### Crystals that contain vanadium: maximum atomic spin moments

Calculations with r2SCAN+rVV10, run in VASP, supplied the maximum atomic spin moments of the 8 crystals that contain vanadium collected in the table below. These calculations started from structures already relaxed with r2SCAN. One column stands apart: the mean atomic mass is read off the formula, not obtained from the calculations.

| crystal | structure | mean atomic mass (u) | max. spin moment of an atom (μB) |
|---|---|---|---|
| HfTi2VO8 | Imm2 | 37.76 | 1.0 |
| Zr2HfVO8 | Amm2 | 44.99 | 1.0 |
| V2IrRuO6 | R3 | 49.12 | 1.7 |
| Ti2NbVO8 | Cm | 30.63 | 1.7 |
| NbVO4 | Cmmm | 34.64 | 1.8 |
| TaV2MoO6 | R3 | 47.48 | 2.1 |
| TiVO3 | R3c | 29.36 | 2.1 |
| Ta2VMoO6 | R3 | 60.48 | 2.2 |

Knowing the maximum atomic spin moment of a crystal here says little about its mean atomic mass, as the two do not follow each other in any clear way.